**Computed minimum direct gaps of crystals of two elements**

For 7 crystals of two elements we compute the minimum direct gaps with rev-vdW-DF2 in CP2K. The table gives the values. We first relax all structures with PBE and then run the calculations on them. We take the mean atomic mass directly from the formula, not from the calculations.

| crystal | structure | mean atomic mass (u) | minimum direct gap (eV) |
|---|---|---|---|
| Al2O3 | C2/m | 20 | 4.72 |
| SrF2 | fluorite | 42 | 6.63 |
| RuP4 | P-1 | 45 | 1.29 |
| RuP2 | Pnnm | 54 | 0.96 |
| RuAs2 | Pnnm | 84 | 0.77 |
| ZnTe | zinc blende | 96 | 0.94 |
| RuTe2 | Pnnm | 119 | 1.11 |

The table shows a tendency for the mean atomic mass to decrease as the minimum direct gap increases. RuTe2 departs from this tendency. Its minimum direct gap is larger than that of RuAs2 (1.11 eV against 0.77 eV), but its mean atomic mass is higher (119 u against 84 u).